**Volume per atom and density across crystals that contain gallium**

For 15 crystals that contain gallium, we calculated the volume per atom and density with PBE, using VASP, and collect the results here. Mean atomic mass is set by the formula alone and is not a calculated quantity.

| crystal | volume per atom (Å³) | density (g/cm³) | mean atomic mass (u) |
|---|---|---|---|
| Al5GaP6 (P-4m2) | 20.9 | 2.59 | 32.54 |
| Al2Ga3Sb3 (R-3m) | 27.7 | 4.71 | 78.55 |
| GaB3 (P4/mmm) | 8.8 | 4.80 | 25.54 |
| Ga4P (P-43m) | 20.9 | 4.94 | 61.97 |
| GaH (WC type) | 11.7 | 5.04 | 35.37 |
| GaIn3As2 (P6/mmm) | 28.4 | 5.49 | 94.00 |
| GaSe2 (fluorite) | 22.9 | 5.49 | 75.89 |
| ScGa3As2 (P6/mmm) | 20.3 | 5.51 | 67.33 |
| GaSb2 (rutile) | 29.6 | 5.87 | 104.41 |
| Ga3Sb (I4/mmm) | 22.9 | 5.99 | 82.73 |
| GaSbTeSe2 (P6_3/mmc) | 26.2 | 6.04 | 95.41 |
| DyGaH4 (P6/mmm) | 10.2 | 6.40 | 39.38 |
| GaBiSe3 (I4/mcm) | 24.8 | 6.91 | 103.12 |
| GaCo (rock salt) | 13.9 | 7.68 | 64.33 |
| TaGa2 (fluorite) | 20.2 | 8.77 | 106.80 |

Of all entries, GaSb2 has the largest volume per atom, at 29.6 Å³, and GaB3 the smallest, at 8.8 Å³. As the mean atomic mass rises, the volume per atom mostly rises too, though not in every case. TaGa2 runs against this trend: its mean atomic mass is higher than that of Al2Ga3Sb3 (106.80 u against 78.55 u), yet its volume per atom, at 20.2 Å³, is smaller than the 27.7 Å³ of Al2Ga3Sb3.